The table lists Debye temperature, Poisson's ratio and Young's modulus for 18 crystals of space group Pm. We compute every value with GFN1-xTB, running tblite.

\begin{tabular}{lrrr}
\hline
crystal & elastic Debye temperature (K) & Poisson's ratio & Young's modulus (GPa) \\
\hline
Ga4SbAs2P & 275.9 & 0.2929 & 74 \\
Ga3BiN4 & 278.3 & 0.3634 & 76 \\
Ga8Sb2As3P3 & 285.1 & 0.2916 & 76 \\
AlGa2BiP4 & 299.4 & 0.2780 & 76 \\
Ga3InAs2P2 & 299.4 & 0.2952 & 82 \\
Al2Ga2SbAsP2 & 320.8 & 0.2993 & 80 \\
AlGaIn2P4 & 327.3 & 0.3096 & 82 \\
AlGa3As2P2 & 334.1 & 0.2698 & 85 \\
Ga3SbN4 & 338.5 & 0.3533 & 94 \\
Al6As5P & 339.8 & 0.3120 & 77 \\
AlGa3In2P6 & 340.6 & 0.2997 & 86 \\
Ga10SbAsP8 & 342.5 & 0.2726 & 90 \\
Al3GaAs2P2 & 372.3 & 0.2828 & 87 \\
Al2GaInP4 & 372.7 & 0.2960 & 87 \\
Al8GaInP10 & 409.0 & 0.3019 & 83 \\
Al4GaInB2P8 & 446.7 & 0.2951 & 101 \\
Al7GaP8 & 463.9 & 0.2641 & 94 \\
Si5SnN8 & 644.8 & 0.2861 & 189 \\
\hline
\end{tabular}

When the Young's modulus goes up, the Debye temperature mostly goes up with it. One exception shows up with Ga3SbN4 and Al8GaInP10: Ga3SbN4 has the higher Young's modulus (94 GPa against 83 GPa), and still its Debye temperature is lower, 338.5 K against 409.0 K.